**Table of electron affinity and band gap for films with (110) faces that contain oxygen**

The values in the following table are the electron affinity and band gap of 10 films with (110) faces that contain oxygen. I obtained them from PBEsol calculations carried out in Quantum ESPRESSO 7.5. Before these calculations I relaxed the crystal structures with a different method, PBE.

| crystal | crystal structure | film | electron affinity (eV) | band gap (eV) |
|---|---|---|---|---|
| Mg2ZnCdO4(110) | P4mm | 11.1 Å | 3.9 | 0.9 |
| MgZnO2(110) | P4/mmm | 10.7 Å | 3.5 | 1.2 |
| LiNO2(110) | Imm2 | 13.9 Å | 4.2 | 2.0 |
| Ta2O5(110) | Cmmm | 14.9 Å | 4.2 | 2.3 |
| MgO(110) | zinc blende | 4.9 Å | 2.8 | 2.5 |
| LaNO4(110) | I4_1/amd | 10.0 Å | 3.0 | 3.1 |
| LaOF(110) | half-Heusler | 10.2 Å | 1.1 | 3.7 |
| SiO2(110) | I-4 | 18.8 Å | 4.3 | 3.8 |
| SiGeO4(110) | C222_1 | 15.2 Å | 4.2 | 4.1 |
| Y2Si2O7(110) | C2/m | 16.3 Å | 2.1 | 4.2 |

Between electron affinity and band gap there is no evident link in these data. The band gap ranges from 0.9 eV for Mg2ZnCdO4(110) to 4.2 eV for Y2Si2O7(110).